**Log entry, crystals that contain phosphorus: mean nearest-neighbour distance, longitudinal speed of sound and estimated Vickers hardness**

What follows are 7 crystals that contain phosphorus with their mean nearest-neighbour distance, longitudinal speed of sound and estimated Vickers hardness. Every value comes from our own PBEsol calculations in VASP.

```
crystal,mean nearest-neighbour distance (Å),longitudinal speed of sound (km/s),estimated Vickers hardness (GPa)
B3P2N (P3m1),1.77,11.42,23.25
B3AsP2 (Imm2),1.97,9.69,22.72
Ga3AsPN (Imm2),2.21,5.71,8.12
GaInBP3 (Imm2),2.23,6.17,7.92
GaP (R-3m),2.29,5.99,7.98
Al5InP6 (P31m),2.38,6.99,6.31
Al2SbP (Pmm2),2.46,5.71,5.40
```

On the whole, the mean nearest-neighbour distance goes down as the estimated Vickers hardness goes up. Expect some exceptions. Take GaP (estimated Vickers hardness 7.98 GPa, mean nearest-neighbour distance 2.29 Å) and GaInBP3 (estimated Vickers hardness 7.92 GPa, mean nearest-neighbour distance 2.23 Å). The first has the higher estimated Vickers hardness, but its mean nearest-neighbour distance is larger, which goes against the trend. The largest mean nearest-neighbour distance belongs to Al2SbP, with 2.46 Å, and the smallest mean nearest-neighbour distance to B3P2N, with 1.77 Å.